Computed lattice parameter a, maximum zone-centre phonon frequency without LO shift, formation energy and minimum optical phonon frequency for crystals of space group P4mm that contain boron

Calculations with MACE-MPA-0 in MACE 0.3.16 give the lattice parameter a, maximum zone-centre phonon frequency without LO shift, formation energy and minimum optical phonon frequency of 8 crystals of space group P4mm that contain boron, collected in the table.

```
crystal      a (Å)  max. phonon at Γ, no LO shift (cm⁻¹)  formation energy (eV/atom)  min. optical phonon at Γ (cm⁻¹)
Hf2Pt3Ir3B2  3.950                                 683.5                      −0.589                            −57.4
Hf2Co3Pt3B2  3.783                                 627.1                      −0.534                            −27.3
Hf2Pt3Rh3B2  4.051                                 626.7                      −0.671                            −36.4
Ti2Pt3Ir3B2  3.894                                 716.9                      −0.409                            −66.9
Ta2Pt3Ir3B2  3.870                                 697.0                      −0.257                            −55.1
LaB5P        4.235                                1156.3                      −0.391                            154.3
Mn2Pt3Ir3B2  4.120                                 733.7                      −0.104                             41.1
YSc4BN6      3.258                                1019.9                      −1.300                           −541.3
```

A larger lattice parameter a mostly goes with a higher minimum optical phonon frequency. Hf2Pt3Ir3B2 departs from this trend: its lattice parameter a of 3.950 Å exceeds the 3.783 Å of Hf2Co3Pt3B2, yet its minimum optical phonon frequency of −57.4 cm⁻¹ is lower than the −27.3 cm⁻¹ of Hf2Co3Pt3B2. Among these crystals, the lattice parameter a of LaB5P is largest, at 4.235 Å. That of YSc4BN6 is smallest, at 3.258 Å.

Any negative phonon frequency in the table corresponds to an imaginary mode and marks the structure as unstable in this form.